Lattice thermal conductivity at 300 K, density, volume per atom and band gap across a set of crystals that contain zinc

Listed below are lattice thermal conductivity at 300 K, density, volume per atom and band gap of 7 crystals that contain zinc. Every value was calculated with PBEsol using the unnamed code.

```json
[
  {"crystal": "ZnAs", "structure": "Pbca", "lattice thermal conductivity at 300 K (W/(m K))": 3, "density (g/cm³)": 6.1, "volume per atom (Å³)": 19.0, "band gap (eV)": 0.206},
  {"crystal": "Zn2CdTe3", "structure": "P3m1", "lattice thermal conductivity at 300 K (W/(m K))": 5, "density (g/cm³)": 5.8, "volume per atom (Å³)": 29.9, "band gap (eV)": 0.819},
  {"crystal": "ZnIn2Te4", "structure": "I-4", "lattice thermal conductivity at 300 K (W/(m K))": 3, "density (g/cm³)": 5.8, "volume per atom (Å³)": 32.7, "band gap (eV)": 0.870},
  {"crystal": "Zn2SO", "structure": "Pmc2_1", "lattice thermal conductivity at 300 K (W/(m K))": 18, "density (g/cm³)": 4.9, "volume per atom (Å³)": 15.1, "band gap (eV)": 0.954},
  {"crystal": "Zn3CdTe4", "structure": "P-43m", "lattice thermal conductivity at 300 K (W/(m K))": 8, "density (g/cm³)": 5.8, "volume per atom (Å³)": 29.4, "band gap (eV)": 1.014},
  {"crystal": "MgZnTe2", "structure": "Pmc2_1", "lattice thermal conductivity at 300 K (W/(m K))": 8, "density (g/cm³)": 4.7, "volume per atom (Å³)": 30.6, "band gap (eV)": 1.593},
  {"crystal": "ZnCu2SiS4", "structure": "I-4", "lattice thermal conductivity at 300 K (W/(m K))": 9, "density (g/cm³)": 4.1, "volume per atom (Å³)": 17.5, "band gap (eV)": 1.594}
]
```

As a rule, a higher lattice thermal conductivity at 300 K goes with a smaller volume per atom in this table. MgZnTe2 runs against this: its lattice thermal conductivity at 300 K is higher than that of ZnAs (8 W/(m K) against 3 W/(m K)), yet its volume per atom, 30.6 Å³, is larger than the 19.0 Å³ of ZnAs. The volume per atom is largest for ZnIn2Te4 (32.7 Å³) and smallest for Zn2SO (15.1 Å³). On average, the volume per atom is 30.6 Å³ for the 4 crystals that contain tellurium and 17.2 Å³ for the others.

Measured band gaps are usually larger than those calculated with PBEsol.